## Net spin moment per atom and density of states near the Fermi level of films that contain silicon

For 9 films that contain silicon, net spin moment per atom and density of states near the Fermi level were calculated with r2SCAN, using VASP 6.6.1. The results are collected below. Structure relaxation had been done beforehand with PBE.

| crystal | crystal structure | film | net moment per atom (μB) | DOS within 0.2 eV of the Fermi level (states/eV per atom) |
|---|---|---|---|---|
| La2Ni2SiC3(010) | – | 9 Å, Si at the surface | 0.10 | 0.37 |
| CoRuSi2(100) | P2_1 | 13.8 Å | 0.15 | 0.34 |
| ZrTiCoSi2(100) | I-4m2 | 3.8 Å | 0.19 | 0.47 |
| Co2PtRuSi4(100) | – | 9 Å, Pt at the surface | 0.24 | 0.35 |
| ZrVW2Si4(010) | – | 10 Å, V at the surface | 0.53 | 0.50 |
| LaMnSi2(001) | Cmcm | 8.1 Å | 0.77 | 0.52 |
| Fe2SiGe(100) | P2_1 | 4.6 Å | 1.14 | 0.60 |
| FeRu2Si(110) | Heusler | 4.2 Å | 1.17 | 0.87 |
| Mn3Si(110) | Fm-3m | 6.0 Å | 1.92 | 0.90 |

The density of states near the Fermi level ranges from 0.34 states/eV per atom for CoRuSi2(100) to 0.90 states/eV per atom for Mn3Si(110). In general, the net spin moment per atom increases with the density of states near the Fermi level, though not in every case. The trend does not always hold. La2Ni2SiC3(010) has a higher density of states near the Fermi level than CoRuSi2(100) (0.37 states/eV per atom against 0.34 states/eV per atom), yet its net spin moment per atom is smaller: 0.10 μB compared with 0.15 μB. Crystals that contain cobalt, 3 in number, average 0.39 states/eV per atom in density of states near the Fermi level, compared with 0.63 states/eV per atom for the rest.